Oxygen vacancies and their maximum shift of a host atom and outward shift of the neighbours

For 7 oxygen vacancies, the maximum shift of a host atom and outward shift of the neighbours were obtained from MACE-MPA-0+D3(BJ) calculations carried out with MACE 0.3.16, and the results are collected in the following table.

```
crystal       crystal structure                                               defect  max. shift of a host atom (Å)  mean outward shift of neighbours (Å)
Mg2V2O7                    C2/m            O vacancy (2-fold site), cell of 32 atoms                          0.405                                 0.287
Na2PbO2              P2_12_12_1  O vacancy (next to 5 Na and 1 Pb), cell of 39 atoms                          0.223                                 0.143
HfO2                   P4_2/mnm                          O vacancy, cell of 23 atoms                          0.192                                 0.143
Ba2Sr2RuMoO8               Amm2            O vacancy (site 2 of 5), cell of 27 atoms                          0.156                                 0.123
MgZnO2                    P-3m1           O vacancy (next to 6 Zn), cell of 47 atoms                          0.124                                −0.102
SnO2                   P4_2/mnm                          O vacancy, cell of 23 atoms                          0.116                                −0.046
Mg5ZnO6                    P31m            O vacancy (site 2 of 3), cell of 35 atoms                          0.052                                −0.050
```

- The outward shift of the neighbours is largest for the O vacancy in Mg2V2O7, with 0.287 Å, and smallest for the O vacancy in MgZnO2, with −0.102 Å.
- A larger maximum shift of a host atom is usually accompanied by a larger outward shift of the neighbours in this table.
- Not every crystal fits. The O vacancy in MgZnO2 has a larger maximum shift of a host atom than the O vacancy in SnO2 (0.124 Å against 0.116 Å), but a smaller outward shift of the neighbours (−0.102 Å against −0.046 Å).